## Minimum direct gap and effective hole mass of crystals of space group I4/mmm

Below are minimum direct gap and effective hole mass of 10 crystals of space group I4/mmm. All values were calculated in FLEUR with PBEsol.

| crystal | minimum direct gap (eV) | hole mass (mₑ) |
|---|---|---|
| Lu2InN3 | 0.418 | 0.31 |
| Y2InN3 | 0.701 | 0.37 |
| Y2TeO2 | 2.231 | 0.41 |
| YSc2GaN4 | 0.433 | 0.41 |
| Sc2SeO2 | 2.026 | 0.48 |
| In2Pb3O5F2 | 2.126 | 0.77 |
| Ca2SiO4 | 5.057 | 1.12 |
| Li3SbO4 | 2.338 | 1.16 |
| SrO2 | 2.786 | 2.32 |
| BaO2 | 2.104 | 2.65 |

Of all entries, Ca2SiO4 has the largest minimum direct gap and Lu2InN3 the smallest minimum direct gap, at 5.057 eV and 0.418 eV. A larger minimum direct gap tends to go with a larger effective hole mass, with some exceptions. The trend does not hold for Ca2SiO4 and BaO2. Ca2SiO4 has the larger minimum direct gap, 5.057 eV against 2.104 eV, but its effective hole mass is smaller, 1.12 mₑ against 2.65 mₑ.